### Selected crystals with the Heusler structure and their calculated phonon-limited resistivity at 300 K and lattice parameter a

The following table presents the phonon-limited resistivity at 300 K and lattice parameter a of 13 crystals with the Heusler structure, as calculated with PBEsol using the unnamed plane-wave code.

```
crystal	resistivity from phonons at 300 K (μΩ cm)	a (Å)
Ti2NiMo	11.70	6.081
TiAlRu2	22.14	6.026
ZrAlCu2	18.04	6.172
Al2CoIr	4.68	5.838
TiTa2W	18.41	6.436
Al2CoCu	9.91	5.773
MgScAg2	13.96	6.655
Al2NiPt	10.10	5.942
ScInCu2	14.24	6.317
Li2TiAl	47.71	6.140
Al2RhIr	5.21	5.963
AlGaNi2	7.40	5.731
Al2RhRu	2.85	5.940
```

The lattice parameter a ranges from 5.731 Å for AlGaNi2 to 6.655 Å for MgScAg2. Crystals with a larger lattice parameter a generally have a higher phonon-limited resistivity at 300 K as well, although the relation is not strict. MgScAg2 and TiAlRu2 do not follow the tendency. The lattice parameter a is 6.655 Å for MgScAg2 and 6.026 Å for TiAlRu2, so larger for MgScAg2, while the phonon-limited resistivity at 300 K of MgScAg2 (13.96 μΩ cm) is lower than that of TiAlRu2 (22.14 μΩ cm). Among the crystals in the table, 9 contain aluminium. Their mean lattice parameter a is 5.947 Å, compared with 6.372 Å for the remainder.